**The lattice parameter a and effective hole mass of crystals of space group P3m1 that contain phosphorus**

The table below lists the lattice parameter a and effective hole mass of 11 crystals of space group P3m1 that contain phosphorus, which I calculated with LDA in VASP 6.6.1.

\begin{tabular}{lrr}
\hline
crystal & a (Å) & hole mass (mₑ) \\
\hline
Al5BPN5 & 3.108 & 0.40 \\
GaAlP2 & 3.821 & 0.32 \\
AlGa2P3 & 3.827 & 0.30 \\
Al2GaP3 & 3.838 & 0.29 \\
Al3AsP2 & 3.896 & 0.31 \\
Al3Ga5As5P3 & 3.910 & 0.20 \\
Ga6As5P & 3.943 & 0.10 \\
Al3As2P & 3.943 & 0.31 \\
Al2InAsP2 & 3.989 & 0.25 \\
GaIn2AsP2 & 4.073 & 0.09 \\
Al3In3As5P & 4.103 & 0.13 \\
\hline
\end{tabular}

On the whole, crystals with a larger lattice parameter a have a smaller effective hole mass, though the rule is not strict. Not every pair fits. For Al3As2P and Al2GaP3 the lattice parameter a is 3.943 Å and 3.838 Å, the effective hole mass 0.31 mₑ and 0.29 mₑ, so Al3As2P has the larger effective hole mass in spite of its larger lattice parameter a. Of the crystals in the table, Al5BPN5 has the largest effective hole mass (0.40 mₑ) and GaIn2AsP2 the smallest (0.09 mₑ).